For 9 crystals of space group Pm the table gives density and mean nearest-neighbour distance. The numbers were calculated with MACE-MPA-0, run in MACE. The mean atomic mass column comes from the formula alone, not from the calculations.

| crystal | density (g/cm³) | mean nearest-neighbour distance (Å) | mean atomic mass (u) |
|---|---|---|---|
| Mg2ZnCuO4 | 3.9 | 1.957 | 30.19 |
| Hf2TiGeO8 | 7.3 | 1.899 | 50.46 |
| HfTiCr2N2 | 8.5 | 2.006 | 59.73 |
| Ga2AsP | 4.6 | 2.408 | 61.34 |
| Ga2In2AsP3 | 4.6 | 2.463 | 67.12 |
| AlGa7As8 | 4.9 | 2.483 | 69.65 |
| LaGd3O6 | 7.8 | 2.325 | 70.67 |
| CoPd4PtSi3 | 10.0 | 2.420 | 84.88 |
| FeNi2Pt | 12.2 | 2.586 | 92.08 |

The mean nearest-neighbour distance spans from Hf2TiGeO8, at 1.899 Å, to FeNi2Pt, at 2.586 Å. Sort by mean nearest-neighbour distance and the mean atomic mass mostly climbs along, though a few crystals step out of line. The trend fails for Ga2In2AsP3 and LaGd3O6. Ga2In2AsP3 leads in mean nearest-neighbour distance, 2.463 Å to 2.325 Å, and yet its mean atomic mass of 67.12 u is lower than the 70.67 u of LaGd3O6.